For 14 crystals that contain aluminium, the band gap and effective hole mass were calculated with mBJ using VASP. The results are given in the table. All crystal structures were relaxed beforehand with PBE. The column of mean atomic masses follows from the formulas and requires no calculation of the crystals.

```
crystal,mean atomic mass (u),band gap (eV),hole mass (mₑ)
AlP3O9 (Cc),20.3,7.89,3.66
Na2AlInSi4O12 (C2),24.6,6.36,3.36
AlInO3 (R3c),38.0,4.05,3.17
YAlN2 (Ima2),36.0,2.67,2.48
Al2SeS (Pmn2_1),41.2,2.71,1.69
Sc2AlGaN4 (R3m),30.3,1.69,0.84
AlB2N3 (Imm2),15.1,4.55,0.80
Al6P5N (C222),27.6,1.92,0.78
AlAuSe2 (P6_3/mmc),95.5,1.78,0.59
YSc4Al4InN10 (P-1),31.6,1.91,0.52
Al6GaBP8 (P-42m),30.6,2.06,0.40
Al2GaIn2P5 (Cm),50.8,2.38,0.35
Al2Ga2AsP3 (Amm2),45.2,2.19,0.32
Al6GaBAs8 (P-42m),52.6,1.41,0.28
```

Among the listed crystals, the effective hole mass is largest for AlP3O9 (3.66 mₑ) and smallest for Al6GaBAs8 (0.28 mₑ). The effective hole mass tends to increase with the band gap: crystals whose band gap is larger mostly have a larger effective hole mass. An exception is Al2GaIn2P5: its band gap is larger than that of Sc2AlGaN4 (2.38 eV against 1.69 eV), yet its effective hole mass is smaller (0.35 mₑ against 0.84 mₑ). Likewise, the band gap of Al2Ga2AsP3 (2.19 eV) is larger than that of AlAuSe2 (1.78 eV), while the effective hole mass of Al2Ga2AsP3 (0.32 mₑ) is smaller than that of AlAuSe2 (0.59 mₑ). Grouping the table by whether the crystals contain oxygen gives a mean effective hole mass of 3.40 mₑ for those 3 crystals and 0.82 mₑ for the others.